## Density and density of states near the Fermi level of crystals that contain silicon

Here we list density and density of states near the Fermi level for 9 crystals that contain silicon. The calculations used r2SCAN and were run in VASP.

```
crystal	structure	density (g/cm³)	DOS within 0.2 eV of the Fermi level (states/eV per atom)
Pt2SiSn	Pmn2_1	12.9	0.266
HfRuSi	P-62m	11.0	0.391
SiGe	Iba2	4.3	0.074
TiNiSi4	P4/mmm	4.2	0.350
Si3Ge4C	Cm	4.3	0.090
TiSi	R-3m	4.2	0.750
Si5SnC2	Cm	3.6	0.052
GaSi	wurtzite	3.8	0.383
SiGeSn2	R3m	5.0	0.150
```

The density does not follow the density of states near the Fermi level in any clear way in these data.